## Density of states near the Fermi level, substitution energy and change in volume per atom of point defects in crystals that contain boron

Here you find 11 point defects in crystals that contain boron, each with its density of states near the Fermi level, substitution energy and change in volume per atom. These numbers come from r2SCAN calculations run in the unnamed code.

```
crystal   crystal structure                      defect  DOS within 0.4 eV of the Fermi level (states/eV per atom)  substitution energy (eV)  change in volume (%)
ZrB2                 P6/mmm  Al-doped, cell of 24 atoms                                                      0.106                      3.25                   4.6
WB3                    R-3m   P-doped, cell of 32 atoms                                                      0.151                      2.68                   2.6
AlGaW2B2               Amm2  Pb-doped, cell of 30 atoms                                                      0.216                      4.03                   3.0
RuB2                   Pmmn  Pd-doped, cell of 48 atoms                                                      0.264                      2.46                   0.5
WB2                P6_3/mmc  Mn-doped, cell of 48 atoms                                                      0.265                      0.74                  -0.9
ScB2                 P6/mmm  Lu-doped, cell of 54 atoms                                                      0.275                      0.53                   0.6
NbB                    Cmcm   P-doped, cell of 28 atoms                                                      0.275                      0.73                   1.9
ThOs2B2                Fddd  Ba-doped, cell of 30 atoms                                                      0.298                      2.04                   1.0
NbB2                 P6/mmm   V-doped, cell of 54 atoms                                                      0.342                      0.23                  -0.7
ThNi2B2C             I4/mmm  Cu-doped, cell of 30 atoms                                                      0.486                      0.73                   0.6
LuOs3B2              P6/mmm  Pt-doped, cell of 36 atoms                                                      0.515                     -0.78                   0.3
```

On the whole, a higher density of states near the Fermi level tends to come with a lower substitution energy. Ba-doped ThOs2B2 and Lu-doped ScB2 go against this tendency. With a density of states near the Fermi level of 0.298 states/eV per atom, Ba-doped ThOs2B2 is above Lu-doped ScB2 (0.275 states/eV per atom), while the substitution energy of Ba-doped ThOs2B2, 2.04 eV, is higher than that of Lu-doped ScB2, 0.53 eV. Splitting the table helps here: the 3 crystals that contain tungsten have an average substitution energy of 2.48 eV, the other crystals one of 1.15 eV.

Each defect is neutral, and its energy assumes that atoms are exchanged with the pure elements.